For 8 crystals of space group F-43m, the volume per atom and effective electron mass were calculated with PBE, using VASP. The results are given in the table below. With PBE, volumes are typically a little larger than measured, and densities correspondingly a little too low.

\begin{tabular}{lrr}
\hline
crystal & volume per atom (Å³) & electron mass (mₑ) \\
\hline
MgIn4CdSe8 & 27.267 & 0.1 \\
MgIn4CdS8 & 23.479 & 0.1 \\
MgIn4CdO8 & 13.905 & 0.2 \\
BaNaTiBiO6 & 13.765 & 0.3 \\
Sc4ZnCdO8 & 12.848 & 0.4 \\
KLaMgTeO6 & 12.738 & 0.4 \\
K2MgSnO4 & 21.925 & 0.4 \\
CdCo4HgO8 & 10.896 & 0.8 \\
\hline
\end{tabular}

The 3 crystals that contain indium have a mean effective electron mass of 0.1 mₑ, while the others have a mean of 0.5 mₑ. Crystals with a larger volume per atom tend to have a smaller effective electron mass. The tendency does not hold for every pair. For K2MgSnO4, the volume per atom is larger than for BaNaTiBiO6 (21.925 Å³ and 13.765 Å³), but the effective electron mass is larger (0.4 mₑ and 0.3 mₑ).